We calculated the densities of states near the Fermi level of 10 crystals of three elements. The method was PBEsol+SOC, and the program was GPAW 26.7.0. Structural relaxation was done separately, using PBE. The column for mean atomic mass needs no calculation. The formula of each crystal determines it.

| crystal | structure | mean atomic mass (u) | DOS within 0.2 eV of the Fermi level (states/eV per atom) |
|---|---|---|---|
| Pt6Si2Ge | P-62m | 144.4 | 0.22 |
| Hf4CN3 | Pm-3m | 96.0 | 0.27 |
| Si2GeC | Pmm2 | 35.2 | 0.14 |
| Al2Cu3Pt3 | R-3m | 103.7 | 0.34 |
| TiWSe2 | P-3m1 | 97.4 | 0.75 |
| CaV2As2 | P-3m1 | 58.4 | 0.49 |
| HfTiN2 | P-6m2 | 63.6 | 0.28 |
| ZrTiSi2 | Pmmm | 48.8 | 0.52 |
| CuAg2Sn | Pmm2 | 99.5 | 0.28 |
| TiMoSe2 | P-3m1 | 75.4 | 0.78 |

The density of states near the Fermi level of TiMoSe2 is the highest in this set, at 0.78 states/eV per atom. At the other end, Si2GeC has a density of states near the Fermi level of 0.14 states/eV per atom. Within this set, the density of states near the Fermi level does not follow the mean atomic mass in any evident way.